This table holds the density and elastic constant C12 of 8 crystals that contain silver. The numbers come from r2SCAN calculations run in the unnamed plane-wave code.

| crystal | structure | density (g/cm³) | C12 (GPa) |
|---|---|---|---|
| KNa2AgO2 | I4mm | 3.4 | 14 |
| ScAgO2 | R-3m | 5.6 | 69 |
| AlNi2AgTe4 | I-42m | 6.0 | 53 |
| YAgSi | P-62m | 6.2 | 51 |
| LiInAg6O4 | R-3m | 6.4 | 79 |
| YAg2B2C | I4/mmm | 6.8 | 127 |
| ZnCu2Ag | Heusler | 9.2 | 131 |
| InAg3 | Cu3Au type | 9.9 | 84 |

The density spans from 3.4 g/cm³ for KNa2AgO2 to 9.9 g/cm³ for InAg3. As a rule, a higher density comes with a higher elastic constant C12. There may be exceptions. Compare YAgSi (density 6.2 g/cm³, elastic constant C12 51 GPa) with ScAgO2 (density 5.6 g/cm³, elastic constant C12 69 GPa). YAgSi has the higher density, yet the lower elastic constant C12. Group the crystals by whether they contain oxygen. The 3 that do have a mean density of 5.1 g/cm³. Those that do not have a mean of 7.6 g/cm³.

Some of these crystals are known only on paper. These calculations do not tell us which ones can be made.